Volume per atom, density of states near the Fermi level and density for crystals of three elements

For 10 crystals of three elements, the volume per atom, density of states near the Fermi level and density were calculated in CP2K 2026.2 at the PBEsol level and are listed in the table. The mean atomic mass is not a calculated result. It follows from the formula.

```
crystal	structure	mean atomic mass (u)	volume per atom (Å³)	DOS within 0.2 eV of the Fermi level (states/eV per atom)	density (g/cm³)
LaRhSn	P-62m	120.2	23.145	0.7	8.6
NiPtGe2	Pmc2_1	99.8	15.041	0.3	11.0
TaNiSi	half-Heusler	89.2	14.715	0.7	10.1
HfTiSi	half-Heusler	84.8	20.314	1.3	6.9
Cu4AgSn	C2	80.1	14.269	0.3	9.3
ScZnSb	half-Heusler	77.4	22.163	0.8	5.8
NbWC2	Pmm2	75.2	10.860	0.6	11.5
Ti3Co4Pt	R-3m	71.8	12.456	0.7	9.6
CoNiSi	P3m1	48.6	10.459	0.7	7.7
NiRuSi4	R-3m	45.4	14.031	0.3	5.4
```

Across the table the volume per atom ranges from 10.459 Å³ for CoNiSi to 23.145 Å³ for LaRhSn. There is a general tendency for the mean atomic mass to be higher in crystals where the volume per atom is larger. Compare ScZnSb and TaNiSi: the volume per atom of ScZnSb is larger (22.163 Å³ against 14.715 Å³), while its mean atomic mass of 77.4 u is lower than the 89.2 u of TaNiSi. Similar volumes per atom do not imply similar mean atomic masses: Cu4AgSn and NiRuSi4 have volumes per atom of 14.269 Å³ and 14.031 Å³ but mean atomic masses of 80.1 u and 45.4 u.